## On the work function, surface energy and maximum atomic spin moment of films with (111) faces

Here we turn to 8 films with (111) faces. Their work function, surface energy and maximum atomic spin moment, as listed in the table, come from calculations with PBEsol performed in GPAW.

| crystal | crystal structure | film | work function (eV) | surface energy (J/m²) | max. spin moment of an atom (μB) |
|---|---|---|---|---|---|
| CrAu3(111) | Cu3Au type | 4.7 Å | 5.1 | 1.0 | 3.495 |
| MnNi3(111) | Cu3Au type | 6.1 Å | 5.0 | 2.5 | 3.376 |
| Fe(111) | bcc | 8.1 Å | 4.0 | 3.2 | 2.685 |
| Fe3Ni(111) | Cu3Au type | 6.0 Å | 5.1 | 2.6 | 2.654 |
| La2MnGa6(111) | Fm-3m | 5.1 Å | 3.4 | 1.3 | 2.300 |
| Co(111) | fcc | 4.0 Å | 5.2 | 2.4 | 1.710 |
| TiAg3(111) | Cu3Au type | 4.7 Å | 4.4 | 1.1 | 0.832 |
| AlNi3(111) | Cu3Au type | 4.1 Å | 5.0 | 2.2 | 0.358 |

The work function ranges from 3.4 eV for La2MnGa6(111) to 5.2 eV for Co(111). In this set, knowing the maximum atomic spin moment of a crystal says little about its work function.